## Arsenic-doped crystals: calculated substitution energy, distance to the site's neighbours and change in volume per atom

For 8 arsenic-doped crystals, the substitution energy, distance to the site's neighbours and change in volume per atom listed here were calculated with PET-OMat-S, using UPET.

```
crystal	crystal structure	defect	substitution energy (eV)	mean distance to neighbours (Å)	change in volume (%)
SiSn	P3m1	As-doped, cell of 36 atoms	0.2	2.58	-1.00
GaP	zinc blende	As-doped, cell of 32 atoms	0.2	2.46	0.81
Zn5HgSe3S3	P3m1	As-doped, cell of 36 atoms	1.4	2.51	0.88
TaNbMoP3	R3	As-doped, cell of 24 atoms	0.9	2.58	0.91
SiGe2	Cmcm	As-doped, cell of 24 atoms	0.2	2.51	1.13
Mg2Zn2BeS5	R3m	As-doped, cell of 40 atoms	2.5	2.33	1.36
MoN	P6_3/mmc	As-doped, cell of 32 atoms	4.0	2.40	4.20
AlN	wurtzite	As-doped, cell of 36 atoms	5.3	2.27	4.81
```

In general, a larger distance to the site's neighbours goes with a smaller change in volume per atom, though not in every case. One exception is As-doped TaNbMoP3: its distance to the site's neighbours is larger than that of As-doped GaP (2.58 Å against 2.46 Å), yet its change in volume per atom, 0.91 %, is larger than that of As-doped GaP, 0.81 %. All defects considered here are neutral, with energies given for atoms exchanged with the pure elements.